**Calculated minimum direct gaps of crystals that contain antimony**

In this section we turn to 17 crystals that contain antimony, whose minimum direct gaps were calculated with HSE06 using VASP 6.6.1 and are set out in the table below. The geometries on which these values rest were obtained earlier by relaxation with PBE. The mean atomic mass in the table is not a result of the calculations but follows directly from the chemical formula.

```
crystal,structure,mean atomic mass (u),minimum direct gap (eV)
Li2BiSbO4,Pmma,51.1,1.389
K2LiSb,Cmcm,51.7,1.565
TaSbO5,Cmcm,54.7,2.691
Y2BiSbO7,Imma,56.4,4.001
Ba2LaSbO6,R-3,63.1,5.493
Ba2BiSbO6,R-3,70.1,3.823
CoSbS,P2_13,70.9,1.444
Al2Ga2Sb3As,R3m,79.2,0.964
AlInSbAs,Pm,84.6,0.701
CuSbSe2,Pnma,85.8,1.315
AlGa2Sb3,P3m1,88.6,0.826
BaSbCl,Cc,98.2,1.093
YbMg2BiSb,P3m1,110.5,1.480
TaFeSb,half-Heusler,119.5,2.385
YPtSb,half-Heusler,135.2,0.660
IrSb3,Im-3,139.4,0.593
BiSb,R3m,165.4,0.596
```

Among these crystals the minimum direct gap is largest for Ba2LaSbO6, at 5.493 eV, and smallest for IrSb3, at 0.593 eV. Comparing the mean atomic mass with the minimum direct gap, one finds that a higher mean atomic mass goes with a smaller minimum direct gap in most of the table. The tendency does not hold everywhere. Compared with Al2Ga2Sb3As, TaFeSb has the higher mean atomic mass (119.5 u against 79.2 u) but a minimum direct gap that is larger, 2.385 eV against 0.964 eV. Ba2BiSbO6 and Li2BiSbO4 form another such case. The mean atomic mass of Ba2BiSbO6 (70.1 u) is higher than that of Li2BiSbO4 (51.1 u), and still the minimum direct gap of Ba2BiSbO6 is larger, at 3.823 eV compared with 1.389 eV. The 5 crystals that contain oxygen have a mean minimum direct gap of 3.479 eV, whereas the others average 1.135 eV.